### Calculated substitution energy, distance to the site's neighbours and change in volume per atom of point defects in crystals that contain tin

MACE was used with MACE-MPA-0+D3(BJ) to calculate the substitution energy, distance to the site's neighbours and change in volume per atom of the 12 point defects in crystals that contain tin tabulated below.

| crystal | crystal structure | defect | substitution energy (eV) | mean distance to neighbours (Å) | change in volume (%) |
|---|---|---|---|---|---|
| Ga4SnSb2Se | I-42m | S-doped, cell of 32 atoms | -0.825 | 2.49 | -1.60 |
| HfSnO4 | P-3m1 | N-doped, cell of 24 atoms | 4.742 | 2.16 | -0.03 |
| PtSnS4 | P3m1 | In-doped, cell of 36 atoms | 0.460 | 2.61 | -0.91 |
| SnSe2 | CdI2 type | Ca-doped, cell of 27 atoms | -1.548 | 2.87 | 0.18 |
| Si5SnC6 | Cm | B-doped, cell of 24 atoms | 1.641 | 1.78 | -2.49 |
| HfSn2SeS5 | P3m1 | Br-doped, cell of 36 atoms | -0.736 | 2.86 | 0.48 |
| Sn2SeS3 | Imm2 | Cl-doped, cell of 24 atoms | -0.831 | 2.78 | 0.69 |
| TiSnSe4 | P3m1 | Ga-doped, cell of 24 atoms | 2.284 | 2.66 | 0.53 |
| FeAg2SnS4 | Fmm2 | Ge-doped, cell of 32 atoms | 0.298 | 2.29 | -1.63 |
| Pt2Sn3S10 | C2/m | Cl-doped, cell of 45 atoms | -0.563 | 2.74 | 0.82 |
| TiSnO4 | I-4m2 | Ga-doped, cell of 30 atoms | 0.614 | 2.05 | -1.11 |
| BaSnF4 | P4/nmm | Bi-doped, cell of 24 atoms | 0.949 | 2.23 | 0.64 |

In most cases, the entries with a larger distance to the site's neighbours are those with a lower substitution energy. The trend does not hold for Ga-doped TiSnSe4 and Ge-doped FeAg2SnS4. Although Ga-doped TiSnSe4 has the larger distance to the site's neighbours of the two (2.66 Å versus 2.29 Å), its substitution energy of 2.284 eV is higher than that of Ge-doped FeAg2SnS4 (0.298 eV). N-doped HfSnO4 and B-doped Si5SnC6 also run against the trend. At 2.16 Å, the distance to the site's neighbours of N-doped HfSnO4 is larger than that of B-doped Si5SnC6, which is 1.78 Å. Even so, N-doped HfSnO4 has the higher substitution energy: 4.742 eV, compared with 1.641 eV for B-doped Si5SnC6. Across the set, substitution energy ranges from -1.548 eV for Ca-doped SnSe2 to 4.742 eV for N-doped HfSnO4. Only neutral defects are included. Their energies are for atoms exchanged with the pure elements.